Computed change in volume per atom, maximum atomic spin moment and distance to the site's neighbours for a set of point defects in crystals that contain tin

For 10 point defects in crystals that contain tin, the table reports change in volume per atom, maximum atomic spin moment and distance to the site's neighbours as obtained from calculations with r2SCAN. These calculations were carried out in the unnamed code.

| crystal | crystal structure | defect | change in volume (%) | max. spin moment of an atom (μB) | mean distance to neighbours (Å) |
|---|---|---|---|---|---|
| Cu2ZnSnSe4 | I-4 | Mo-doped, cell of 32 atoms | −1.26 | 1.5 | 2.46 |
| CoCu2SnS4 | I-42m | Fe-doped, cell of 32 atoms | 0.41 | 3.2 | 2.30 |
| MnCo2Sn | Heusler | 25% Ga | −3.11 | 3.6 | 2.48 |
| BaAu2SnS4 | C222_1 | V-doped, cell of 32 atoms | −0.95 | 1.0 | 2.25 |
| HfSnO4 | Pmma | 12.5% N | −0.72 | 0.7 | 2.03 |
| Mg2SiSnO6 | R3 | Ga-doped, cell of 40 atoms | −1.21 | 0.1 | 2.00 |
| SrSnB2O6 | R-3 | In-doped, cell of 40 atoms | 1.16 | 0.1 | 2.14 |
| Cu2ZnSnS4 | I-42m | Mn-doped, cell of 32 atoms | −1.43 | 3.9 | 2.33 |
| Sn | diamond | 3.12% Fe | −1.54 | 3.4 | 2.64 |
| NiSnF6 | R-3 | In-doped, cell of 32 atoms | −0.23 | 1.9 | 2.08 |

Of the crystals listed, Sn with 3.12% Fe has the largest distance to the site's neighbours, at 2.64 Å. The smallest distance to the site's neighbours belongs to Ga-doped Mg2SiSnO6, at 2.00 Å. The data show a tendency for the distance to the site's neighbours and the maximum atomic spin moment to move together. A crystal with a larger distance to the site's neighbours mostly has a larger maximum atomic spin moment. Mo-doped Cu2ZnSnSe4 runs against this tendency when compared with Fe-doped CoCu2SnS4. Its distance to the site's neighbours is larger, with 2.46 Å as opposed to 2.30 Å. Its maximum atomic spin moment, however, is smaller, with 1.5 μB as opposed to 3.2 μB. A mean distance to the site's neighbours of 2.06 Å is found for the 3 crystals that contain oxygen. The other crystals give a mean of 2.36 Å. A similar distance to the site's neighbours does not imply a similar maximum atomic spin moment. Mo-doped Cu2ZnSnSe4 and MnCo2Sn with 25% Ga have distances to the site's neighbours of 2.46 Å and 2.48 Å but maximum atomic spin moments of 1.5 μB and 3.6 μB.